Below are 10 crystals that contain phosphorus. For each one the table gives the volume per atom and band gap, as calculated with revPBE in Quantum ESPRESSO.

| crystal | structure | volume per atom (Å³) | band gap (eV) |
|---|---|---|---|
| BaRh2P2 | I4/mmm | 20.480 | 0.00 |
| GaAlP2 | P3m1 | 21.150 | 1.55 |
| GaP | wurtzite | 21.228 | 1.31 |
| Ga3SbAsP | P3m1 | 25.269 | 0.00 |
| In3SbAsP | P3m1 | 31.388 | 0.00 |
| Fe2PI | P-6m2 | 18.348 | 0.00 |
| GaP | zinc blende | 21.289 | 1.51 |
| B3SbAsP | P3m1 | 14.793 | 0.56 |
| InP | wurtzite | 26.892 | 0.48 |
| Al3SbAsP | P3m1 | 24.987 | 0.58 |

The largest volume per atom in the table belongs to In3SbAsP (31.388 Å³). The smallest volume per atom belongs to B3SbAsP (14.793 Å³). Knowing the volume per atom of a crystal in this set tells you little about its band gap. Consider the series B3SbAsP 14.793 Å³, Al3SbAsP 24.987 Å³, Ga3SbAsP 25.269 Å³, In3SbAsP 31.388 Å³, where one element moves down its group. Each step raises the volume per atom.

As is typical for revPBE, the calculated band gaps tend to be smaller than measured values.